Surface energy, minimum direct gap, mean nearest-neighbour distance and electron affinity of films with (100) faces

The following table contains calculated surface energy, minimum direct gap, mean nearest-neighbour distance and electron affinity for 7 films with (100) faces. The calculations used optB88-vdW as implemented in CP2K.

```
crystal           crystal structure    film  surface energy (J/m²)  minimum direct gap (eV)  mean nearest-neighbour distance (Å)  electron affinity (eV)
Sc2GeTe2Se2(100)               Imm2   8.5 Å                   0.39                    0.634                                 2.69                   4.298
SrS3(100)                      Aea2  13.5 Å                   0.49                    0.935                                 2.34                   3.794
ZrO2(100)                  P4_2/nmc   8.9 Å                   1.77                    3.018                                 2.07                   2.596
HfSnO4(100)                    Cmmm  16.9 Å                   1.20                    1.206                                 2.05                   6.518
HfNF(100)                    Pmn2_1   8.3 Å                   2.22                    2.030                                 2.02                   2.526
TiO2(100)                  I4_1/amd   5.7 Å                   0.95                    2.567                                 1.87                   5.075
NaBF4(100)                     Cmcm   3.4 Å                   0.26                    7.623                                 1.56                   1.819
```

Of the crystals listed, NaBF4(100) has the largest minimum direct gap (7.623 eV) and Sc2GeTe2Se2(100) the smallest (0.634 eV). The table shows a tendency for the mean nearest-neighbour distance and the minimum direct gap to vary in opposite directions. Contrary to this tendency, the minimum direct gap of ZrO2(100) (3.018 eV) is larger than that of HfNF(100) (2.030 eV), even though the mean nearest-neighbour distance of ZrO2(100) (2.07 Å) is larger than that of HfNF(100) (2.02 Å).